Crystals of space group P4/mmm: formation energy, Fermi velocity and mean nearest-neighbour distance

Below are the formation energy, Fermi velocity and mean nearest-neighbour distance of 14 crystals of space group P4/mmm. Each value was computed with optB88-vdW in CP2K 2026.2. Such calculations leave open whether all these crystals can be made. Several of them exist only on paper.

```
crystal,formation energy (eV/atom),mean Fermi velocity (×10⁵ m/s),mean nearest-neighbour distance (Å)
HgPtTeSe,0.038,8.323,2.853
PtPbTeSe,-0.083,8.709,2.935
CdPtTeSe,-0.173,8.775,2.835
PtW,-0.191,4.560,2.741
ZnPtTeSe,-0.196,9.502,2.764
TaMoC2,-0.361,6.754,2.215
NbRh,-0.424,5.955,2.810
CdSnS2,-0.614,6.629,2.860
TaVC2,-0.642,5.080,2.167
TaNbB2,-0.659,5.352,2.307
TaNbC2,-0.714,8.401,2.238
HfWCN,-0.776,6.195,2.187
TiTaC2,-0.968,6.763,2.201
HfTaC2,-1.006,8.027,2.267
```

The formation energy ranges from -1.006 eV/atom for HfTaC2 to 0.038 eV/atom for HgPtTeSe. There is a general tendency for the mean nearest-neighbour distance to be larger where the formation energy is higher.

The tendency does not hold for TaVC2 and HfTaC2. The formation energy of TaVC2, -0.642 eV/atom, is higher than that of HfTaC2, -1.006 eV/atom, but its mean nearest-neighbour distance, 2.167 Å, is smaller than the 2.267 Å of HfTaC2. The formation energy increases at each step of the series ZnPtTeSe -0.196 eV/atom, CdPtTeSe -0.173 eV/atom, HgPtTeSe 0.038 eV/atom, in which only one element changes, moving down a group of the periodic table.